Listed below are 12 crystals of three elements together with their elastic constant C33, transverse speed of sound, mean nearest-neighbour distance and elastic constant C12, each obtained from a PET-OMat-S+D3(BJ) calculation in UPET.

| crystal | C33 (GPa) | transverse speed of sound (km/s) | mean nearest-neighbour distance (Å) | C12 (GPa) |
|---|---|---|---|---|
| Zn3CdO4 (P-4m2) | 147 | 2.25 | 2.0196 | 73.67 |
| YIn5N6 (P-3m1) | 294 | 3.41 | 2.3511 | 96.90 |
| YInN2 (I4_1/amd) | 310 | 3.71 | 2.3140 | 80.65 |
| Al2PN (R3m) | 276 | 4.68 | 2.0220 | 54.25 |
| NbAlO4 (I-4m2) | 209 | 3.76 | 1.9338 | 118.58 |
| Li2MnF6 (P4_2/mnm) | 112 | 3.13 | 1.8784 | 51.99 |
| La2Se2S (P-6m2) | 119 | 1.56 | 2.8871 | 66.51 |
| Al2AsP (P3m1) | 164 | 3.69 | 2.3876 | 58.02 |
| AlIn4As5 (I-4m2) | 80 | 2.29 | 2.5929 | 25.68 |
| Hf3Si3N8 (R-3m) | 457 | 3.13 | 1.9697 | 175.24 |
| AlBN2 (P3m1) | 640 | 6.52 | 1.6405 | 166.13 |
| B4AsP3 (R3m) | 377 | 6.26 | 1.9564 | 57.00 |

As a rule, though not without exceptions, the crystals with a higher elastic constant C33 are also those with a higher transverse speed of sound. One departure from the trend involves Hf3Si3N8 and NbAlO4. The elastic constant C33 is 457 GPa for Hf3Si3N8 and 209 GPa for NbAlO4, whereas the transverse speed of sound is 3.13 km/s and 3.76 km/s respectively, so the transverse speed of sound of Hf3Si3N8 is lower despite its higher elastic constant C33. At 640 GPa, the elastic constant C33 of AlBN2 exceeds that of every other entry, and at 80 GPa, the elastic constant C33 of AlIn4As5 is below all the rest. Averaged over the 5 crystals that contain nitrogen, the elastic constant C33 is 395 GPa. For the remaining crystals the average is 173 GPa.